The table lists 8 crystals that contain chlorine. For each, it gives the band gap and bulk modulus. All values were calculated with WC in SIESTA.

| crystal | structure | band gap (eV) | bulk modulus (GPa) |
|---|---|---|---|
| CsPbBr2Cl | P4/mmm | 1.525 | 23.7 |
| Tl2BrCl | R-3m | 2.031 | 24.2 |
| In2BrCl | R-3m | 0.988 | 23.7 |
| Na3BrCl2 | Immm | 4.515 | 23.1 |
| Ba2BiSbCl2O4 | Amm2 | 2.949 | 47.0 |
| NaAuCl2 | P4/mmm | 0.000 | 50.5 |
| KNa2Cl3 | Immm | 4.985 | 21.6 |
| Cs2BrCl | Heusler | 4.926 | 21.0 |

NaAuCl2 has the highest bulk modulus in the table, at 50.5 GPa. Cs2BrCl has the lowest, at 21.0 GPa. The bulk modulus and the band gap tend to move in opposite directions. A higher bulk modulus usually comes with a smaller band gap. An exception is Ba2BiSbCl2O4 compared with In2BrCl. Its bulk modulus is higher: 47.0 GPa versus 23.7 GPa. Its band gap is larger: 2.949 eV versus 0.988 eV. Averages help here. The 5 crystals that contain bromine reach a mean bulk modulus of 23.1 GPa. The rest give a mean of 39.7 GPa.